A table of work function and density of states near the Fermi level for films with (100) faces

The table gives calculated work function and density of states near the Fermi level for 8 films with (100) faces. The calculations were done in the unnamed code at the r2SCAN level. Before these calculations, the crystal structures had been relaxed with PBEsol.

| crystal | crystal structure | film | work function (eV) | DOS within 0.2 eV of the Fermi level (states/eV per atom) |
|---|---|---|---|---|
| PdPtW(100) | Imm2 | 6.9 Å | 4.9 | 0.66 |
| PdPtSn8(100) | C222 | 6.4 Å | 4.2 | 0.30 |
| CoPtSi2(100) | Pmn2_1 | 10.3 Å | 4.8 | 0.34 |
| NaMnP(100) | P4/nmm | 5.6 Å | 2.9 | 0.43 |
| VO2(100) | P4_2/mnm | 11.3 Å | 6.0 | 0.33 |
| HfTiN(100) | Cmmm | 13.9 Å | 3.6 | 0.52 |
| YGa3Pt(100) | I-4m2 | 6.1 Å | 4.0 | 0.45 |
| TiSiGe(100) | Fdd2 | 3.7 Å | 4.0 | 0.53 |

Looking at the work function, the two ends are VO2(100) (6.0 eV) and NaMnP(100) (2.9 eV). Knowing the work function of a crystal in this table does not tell us much about its density of states near the Fermi level.